# Densities of crystals of two elements

VASP 6.6.1 was used to calculate the densities of 11 crystals of two elements with PBE, and the results were entered in the table. Unlike the other columns, the mean atomic mass was derived from the formula rather than calculated.

| crystal | mean atomic mass (u) | density (g/cm³) |
|---|---|---|
| Os3Mo (Cu3Au type) | 166.66 | 18.9 |
| Pt3Ir4 (F-43m) | 193.45 | 13.1 |
| Hf5Te (P6/mmm) | 170.01 | 11.2 |
| BiTe5 (F-43m) | 141.16 | 7.7 |
| CuRu4 (P6/mmm) | 93.57 | 7.2 |
| Zr3Ti (Cu3Au type) | 80.38 | 6.1 |
| VSi (rock salt) | 39.51 | 4.5 |
| Ti2Ga3 (P4/mmm) | 60.98 | 4.2 |
| BaS (WC type) | 84.70 | 4.2 |
| Ba3Al5 (P6_3/mmc) | 68.36 | 3.8 |
| GaP2 (rutile) | 43.89 | 3.6 |

No crystal in the table exceeded Os3Mo in density, which came to 18.9 g/cm³, and none fell below GaP2, at 3.6 g/cm³. A higher mean atomic mass mostly went together with a higher density. The tendency did not hold for Ba3Al5 and VSi. With a higher mean atomic mass (68.36 u against 39.51 u), Ba3Al5 nevertheless had the lower density of the two (3.8 g/cm³ against 4.5 g/cm³). The volume per atom was 29.6 Å³ for Ba3Al5 and 14.6 Å³ for VSi. This difference accounted for Ba3Al5 being the less dense crystal despite its heavier atoms.